### Density, Fermi velocity and density of states near the Fermi level of crystals that contain palladium

The following table gathers 16 crystals that contain palladium, together with their density, Fermi velocity and density of states near the Fermi level as calculated at the PBEsol level in VASP.

| crystal | structure | density (g/cm³) | mean Fermi velocity (×10⁵ m/s) | DOS within 0.2 eV of the Fermi level (states/eV per atom) |
|---|---|---|---|---|
| LiAl2Pd | Heusler | 5.02 | 10.7 | 0.2 |
| InPd | P3m1 | 9.78 | 5.9 | 0.5 |
| ScPd2Sn | Heusler | 9.12 | 4.9 | 0.5 |
| InNiPdSn | P3m1 | 8.44 | 5.7 | 0.5 |
| PdSi | I-4m2 | 7.35 | 6.8 | 0.5 |
| Ni2PdSn | Heusler | 10.48 | 5.7 | 0.6 |
| Sc2ZnPd | Heusler | 6.12 | 4.5 | 0.6 |
| NiCuPdSb | Pmmm | 10.27 | 4.5 | 0.7 |
| HgPd3 | I4/mmm | 13.72 | 3.2 | 0.9 |
| ZrTaZnPd | P4mm | 10.89 | 3.4 | 1.0 |
| TiAgPd2 | Heusler | 10.03 | 3.4 | 1.0 |
| FePd | P3m1 | 10.16 | 2.8 | 1.0 |
| AuPd2 | Immm | 14.80 | 3.0 | 1.3 |
| CoNi2Pd | Pmm2 | 10.11 | 2.1 | 1.4 |
| NiPd | I4_1/amd | 10.86 | 2.5 | 1.6 |
| NiPd3 | Cu3Au type | 11.52 | 2.7 | 1.8 |

As a rule, though not without exceptions, the crystals whose density of states near the Fermi level is higher are also those whose density is higher. Contrary to this tendency, CoNi2Pd has a higher density of states near the Fermi level than HgPd3 (1.4 states/eV per atom against 0.9 states/eV per atom), while its density is lower (10.11 g/cm³ against 13.72 g/cm³). The density is highest for AuPd2, at 14.80 g/cm³, and lowest for LiAl2Pd, at 5.02 g/cm³.